In this example, 16 crystals of space group R-3m are compared. Their volume per atom and density were calculated with PBE, using SIESTA. The mean atomic mass is not calculated in the same way as the other columns. It is obtained from the formula alone.

| crystal | mean atomic mass (u) | volume per atom (Å³) | density (g/cm³) |
|---|---|---|---|
| MgZrH6 | 15.2 | 7.019 | 3.595 |
| ScAlN2 | 25.0 | 10.041 | 4.132 |
| CoNi3Si8 | 38.3 | 13.293 | 4.785 |
| Mg3ZnSe4 | 56.8 | 20.901 | 4.510 |
| CaZnI2F2 | 66.2 | 33.626 | 3.270 |
| LiY3Mg2Pd2 | 66.9 | 23.863 | 4.654 |
| La2Zn17 | 73.1 | 16.244 | 7.475 |
| In2Fe3 | 79.4 | 16.233 | 8.126 |
| AgAsSe2 | 85.2 | 22.117 | 6.396 |
| Zn4Ag3Pd | 86.4 | 15.855 | 9.053 |
| AgBiO2 | 87.2 | 19.389 | 7.469 |
| NbRu | 97.0 | 16.096 | 10.006 |
| In2SbAs | 106.6 | 26.837 | 6.595 |
| In | 114.8 | 27.685 | 6.887 |
| Au4C3 | 117.7 | 14.890 | 13.126 |
| NaBiTe2 | 121.8 | 33.867 | 5.972 |

The lowest density in this set, 3.270 g/cm³, belongs to CaZnI2F2, and the highest density, 13.126 g/cm³, belongs to Au4C3. When the crystals are compared in pairs, the one with the higher density usually also has the higher mean atomic mass. The trend does not hold everywhere. Compared with NaBiTe2, In2Fe3 has a higher density (8.126 g/cm³ against 5.972 g/cm³), but its mean atomic mass is lower (79.4 u against 121.8 u). Heavier atoms are found in NaBiTe2 than in In2Fe3, and still NaBiTe2 has the lower density. The larger volume per atom accounts for this: 33.867 Å³ in NaBiTe2, against 16.233 Å³ in In2Fe3. If only the 3 crystals that contain magnesium are considered, a mean density of 4.253 g/cm³ is obtained, compared with 7.176 g/cm³ for the remaining crystals.